## Values of density of states near the Fermi level and work function in a set of films with (010) faces that contain oxygen

Below are PBE values of density of states near the Fermi level and work function for 10 films with (010) faces that contain oxygen, all calculated with SIESTA. Before the property calculations, each structure was relaxed with PBEsol.

```
crystal	crystal structure	film	DOS within 0.2 eV of the Fermi level (states/eV per atom)	work function (eV)
NbVO4(010)	P2_1/c	7.1 Å	0.54	5.188
TaNb2WO8(010)	Cmm2	7.0 Å	0.49	4.740
TaCrO4(010)	Cmmm	9.8 Å	0.16	5.239
TiVO4(010)	Pc	13.7 Å	0.29	5.325
TiIrO4(010)	Cmmm	6.4 Å	0.61	5.907
PtRhO4(010)	Cmmm	12.8 Å	0.61	6.546
IrWO4(010)	Cmmm	10.0 Å	0.39	4.617
IrWO5(010)	Amm2	9.8 Å	0.27	5.014
HfWO4(010)	Cmmm	13.9 Å	0.67	3.509
TiNbO4(010)	Pnc2	7.0 Å	0.42	4.494
```

No clear trend connects density of states near the Fermi level with work function in this set. TaCrO4(010) sits at the bottom of the density of states near the Fermi level range with 0.16 states/eV per atom, and HfWO4(010) at the top with 0.67 states/eV per atom.